# Calculated mean nearest-neighbour distance, density of states near the Fermi level and Fermi velocity for crystals that contain tungsten

All values in the following table come from PBEsol calculations in VASP and give the mean nearest-neighbour distance, density of states near the Fermi level and Fermi velocity of 19 crystals that contain tungsten.

| crystal | structure | mean nearest-neighbour distance (Å) | DOS within 0.2 eV of the Fermi level (states/eV per atom) | mean Fermi velocity (×10⁵ m/s) |
|---|---|---|---|---|
| PtRu2W | Heusler | 2.66 | 1.032 | 3.850 |
| NiRuWMo | Pmm2 | 2.64 | 0.942 | 3.490 |
| HfWSi | half-Heusler | 2.65 | 0.875 | 2.150 |
| Ni2CuW | Heusler | 2.49 | 0.860 | 2.473 |
| CuW2 | fluorite | 2.49 | 0.856 | 4.583 |
| WMoSi | P3m1 | 2.62 | 0.783 | 3.315 |
| TaPtIrW | Pmm2 | 2.75 | 0.655 | 4.279 |
| ZnAlW2 | P4/mmm | 2.67 | 0.654 | 5.407 |
| MnAl2W | P4/mmm | 2.71 | 0.640 | 3.655 |
| CuW | Pmma | 2.62 | 0.607 | 4.583 |
| ZrWSi2 | Pmmm | 2.62 | 0.553 | 5.438 |
| TiWN2 | R-3m | 2.11 | 0.520 | 6.091 |
| HfWN2 | P4/mmm | 2.20 | 0.497 | 6.237 |
| AlWCO | P3m1 | 1.91 | 0.429 | 3.299 |
| TaW2Mo | Pmmm | 2.74 | 0.406 | 7.644 |
| TaW3 | Fm-3m | 2.75 | 0.388 | 7.772 |
| TiWC2 | P-6m2 | 2.07 | 0.365 | 6.133 |
| HfWB2 | Amm2 | 2.12 | 0.170 | 4.914 |
| WSiGe | I4mm | 2.63 | 0.159 | 5.000 |

Of all the crystals in the table, PtRu2W has the highest density of states near the Fermi level at 1.032 states/eV per atom, while WSiGe has the lowest at 0.159 states/eV per atom. Sorting the table by Fermi velocity shows the density of states near the Fermi level mostly falling, so crystals with a higher Fermi velocity usually have a lower density of states near the Fermi level. One exception to this is CuW2, which has a higher Fermi velocity than AlWCO (4.583 ×10⁵ m/s against 3.299 ×10⁵ m/s), yet its density of states near the Fermi level of 0.856 states/eV per atom is higher than the 0.429 states/eV per atom of AlWCO. WMoSi and AlWCO match closely in Fermi velocity (3.315 ×10⁵ m/s versus 3.299 ×10⁵ m/s) but are well apart in density of states near the Fermi level, where WMoSi has 0.783 states/eV per atom and AlWCO has 0.429 states/eV per atom.